**Calculated minimum direct gaps of crystals of two elements**

Here we look at 14 crystals of two elements. Their minimum direct gaps were calculated with WC, using ABINIT, and are collected in the table. The structures were not relaxed with the same method: that step was done earlier with LDA. The mean atomic mass in the table is simply derived from the formula of each crystal.

```
crystal    structure  mean atomic mass (u)  minimum direct gap (eV)
AlN             Pa-3                 20.49                    2.311
ZrO2        fluorite                 41.07                    3.827
GaP             R-3m                 50.35                    1.195
HfO2          rutile                 70.16                    3.969
AlN        NiAs type                 20.49                    5.397
AlN      zinc blende                 20.49                    4.239
GaP         wurtzite                 50.35                    1.358
SnO2          rutile                 50.24                    1.121
SiO2          P3_121                 20.03                    6.232
GaP      zinc blende                 50.35                    1.994
ZrO2        I4_1/amd                 41.07                    4.165
AlN         wurtzite                 20.49                    4.274
ZrO2          rutile                 41.07                    3.663
SiO2          rutile                 20.03                    5.589
```

Here the mean atomic mass and the minimum direct gap tend to move in opposite directions. Check HfO2 and SnO2 for yourself. HfO2 has the higher mean atomic mass (70.16 u, against 50.24 u for SnO2), yet its minimum direct gap (3.969 eV) is larger than that of SnO2 (1.121 eV). We see the same departure from the trend for ZrO2 (I4_1/amd) and AlN (Pa-3). Although ZrO2 (I4_1/amd) has a higher mean atomic mass than AlN (Pa-3) (41.07 u versus 20.49 u), its minimum direct gap (4.165 eV) is larger than that of AlN (Pa-3) (2.311 eV). Of the crystals in the table, SiO2 (P3_121) has the largest minimum direct gap, 6.232 eV, and SnO2 the smallest, 1.121 eV. If we separate the 3 crystals that contain gallium from the rest, the mean minimum direct gap is 1.516 eV for the first group and 4.072 eV for the second.